We take 11 crystals of space group R-3 and compare their minimum direct gaps, calculated with HSE06@PBE using GPAW. Before these calculations, the structures had been relaxed with PBE. Unlike the other columns, the mean atomic mass is fixed by the formula rather than calculated.

```
crystal     minimum direct gap (eV)  mean atomic mass (u)
Y6MoO12                       4.300                  43.2
NaNbO3                        6.054                  32.8
LiSbO3                        4.680                  35.3
KSbO3                         4.433                  41.8
Ba2ZnB6O12                    6.950                  28.4
Ba2TaBiS6                     1.866                  85.7
BaPtF6                        4.801                  55.8
AlInO3                        4.154                  38.0
LiPF6                        10.088                  19.0
RbBiF6                        5.057                  51.1
ZrZnB2O6                      6.287                  27.4
```

Crystals with a higher mean atomic mass tend to have a smaller minimum direct gap, though not in every case. Compare BaPtF6 and AlInO3. The mean atomic mass of BaPtF6 is higher (55.8 u against 38.0 u), but its minimum direct gap is larger (4.801 eV against 4.154 eV). The largest minimum direct gap belongs to LiPF6, at 10.088 eV, and the smallest minimum direct gap to Ba2TaBiS6, at 1.866 eV.